For this report I calculated the maximum zone-centre phonon frequency without LO shift, lattice parameter a and minimum optical phonon frequency of 12 crystals of space group R3m that contain selenium, using PBEsol+D3(BJ) in SIESTA, and the results are gathered in the table below.

```json
[
  {"crystal": "Al2SeS", "max. phonon at Γ, no LO shift (cm⁻¹)": 489.2, "a (Å)": 3.6148, "min. optical phonon at Γ (cm⁻¹)": 71},
  {"crystal": "Ga2SeS", "max. phonon at Γ, no LO shift (cm⁻¹)": 342.8, "a (Å)": 3.6561, "min. optical phonon at Γ (cm⁻¹)": 62},
  {"crystal": "ZnAlAsSe", "max. phonon at Γ, no LO shift (cm⁻¹)": 385.0, "a (Å)": 3.9920, "min. optical phonon at Γ (cm⁻¹)": 56},
  {"crystal": "BiSbSe3", "max. phonon at Γ, no LO shift (cm⁻¹)": 204.7, "a (Å)": 4.0771, "min. optical phonon at Γ (cm⁻¹)": 56},
  {"crystal": "Ga2TeSe", "max. phonon at Γ, no LO shift (cm⁻¹)": 304.8, "a (Å)": 3.9065, "min. optical phonon at Γ (cm⁻¹)": 48},
  {"crystal": "GaInSe2", "max. phonon at Γ, no LO shift (cm⁻¹)": 275.5, "a (Å)": 3.8606, "min. optical phonon at Γ (cm⁻¹)": 45},
  {"crystal": "In2SeS", "max. phonon at Γ, no LO shift (cm⁻¹)": 274.9, "a (Å)": 3.9241, "min. optical phonon at Γ (cm⁻¹)": 42},
  {"crystal": "AlHgAsSe", "max. phonon at Γ, no LO shift (cm⁻¹)": 364.9, "a (Å)": 4.1071, "min. optical phonon at Γ (cm⁻¹)": 33},
  {"crystal": "GaHgSbSe", "max. phonon at Γ, no LO shift (cm⁻¹)": 245.6, "a (Å)": 4.2885, "min. optical phonon at Γ (cm⁻¹)": 26},
  {"crystal": "MgCd3Se2S2", "max. phonon at Γ, no LO shift (cm⁻¹)": 328.4, "a (Å)": 4.1578, "min. optical phonon at Γ (cm⁻¹)": 26},
  {"crystal": "ZnHgSe2", "max. phonon at Γ, no LO shift (cm⁻¹)": 234.0, "a (Å)": 4.1125, "min. optical phonon at Γ (cm⁻¹)": 25},
  {"crystal": "MgHg3Se2S2", "max. phonon at Γ, no LO shift (cm⁻¹)": 329.7, "a (Å)": 4.1984, "min. optical phonon at Γ (cm⁻¹)": 11}
]
```

Looking at the minimum optical phonon frequency, the two ends of the range are Al2SeS at 71 cm⁻¹ and MgHg3Se2S2 at 11 cm⁻¹. Broadly speaking, the minimum optical phonon frequency falls as the lattice parameter a rises, though there are some exceptions. ZnAlAsSe and GaInSe2 are a case where the tendency fails, since ZnAlAsSe has the larger lattice parameter a (3.9920 Å compared with 3.8606 Å) but a minimum optical phonon frequency that is higher (56 cm⁻¹ compared with 45 cm⁻¹). Going down the group in the series Al2SeS 71 cm⁻¹, Ga2SeS 62 cm⁻¹, In2SeS 42 cm⁻¹, the minimum optical phonon frequency goes down at every step.